This entry records surface energy and mean nearest-neighbour distance of 10 films that contain magnesium. The values were calculated with MACE-MPA-0+D3(BJ), using MACE 0.3.16.

| crystal | crystal structure | film | surface energy (J/m²) | mean nearest-neighbour distance (Å) |
|---|---|---|---|---|
| MgTe(11-20) | wurtzite | 16.0 Å | 0.5 | 2.754 |
| MgSiN2(110) | I-42d | 8.1 Å | 2.7 | 1.791 |
| MgCdTe2(11-20) | P3m1 | 9.3 Å | 0.4 | 2.768 |
| MgZn5O6(10-10) | P31m | 9.7 Å | 1.2 | 1.948 |
| Mg2Zn3O5(100) | C2/m | 10.2 Å | 1.4 | 2.070 |
| MgBeO2(11-20) | P3m1 | 6.1 Å | 1.0 | 1.653 |
| Mg5ZnO6(10-10) | P31m | 9.9 Å | 1.7 | 1.945 |
| MgZnSe2(11-20) | P3m1 | 4.1 Å | 0.5 | 2.422 |
| MgZn2O3(010) | Imm2 | 19.4 Å | 1.3 | 1.959 |
| MgSiSb2(010) | Pna2_1 | 9.0 Å | 0.6 | 2.623 |

Where the mean nearest-neighbour distance was larger, the surface energy was mostly lower. Against this tendency, Mg2Zn3O5(100) had a larger mean nearest-neighbour distance than MgBeO2(11-20) (2.070 Å and 1.653 Å) but a higher surface energy (1.4 J/m² and 1.0 J/m²). The largest mean nearest-neighbour distance was found for MgCdTe2(11-20), at 2.768 Å. The smallest mean nearest-neighbour distance was that of MgBeO2(11-20), at 1.653 Å.